What follows is a table of lattice parameter a and band gap for 7 crystals of space group P-4m2 that contain tellurium, computed with VASP at the SCAN+rVV10 level.

| crystal | a (Å) | band gap (eV) |
|---|---|---|
| KIn3Sb2Te2 | 4.578 | 0.2 |
| In3AgSb2Te2 | 4.575 | 0.0 |
| NaIn3Sb2Te2 | 4.575 | 0.3 |
| In3AuSb2Te2 | 4.565 | 0.0 |
| LiIn3Sb2Te2 | 4.565 | 0.4 |
| Al3CuAs2Te2 | 4.100 | 1.0 |
| Al3CuP2Te2 | 4.020 | 0.8 |

In general, the band gap runs against the lattice parameter a: where the lattice parameter a is larger, the band gap is usually smaller. One departure from this trend is NaIn3Sb2Te2: its lattice parameter a of 4.575 Å is larger than that of In3AuSb2Te2 (4.565 Å), yet its band gap, 0.3 eV, is larger than the 0.0 eV of In3AuSb2Te2.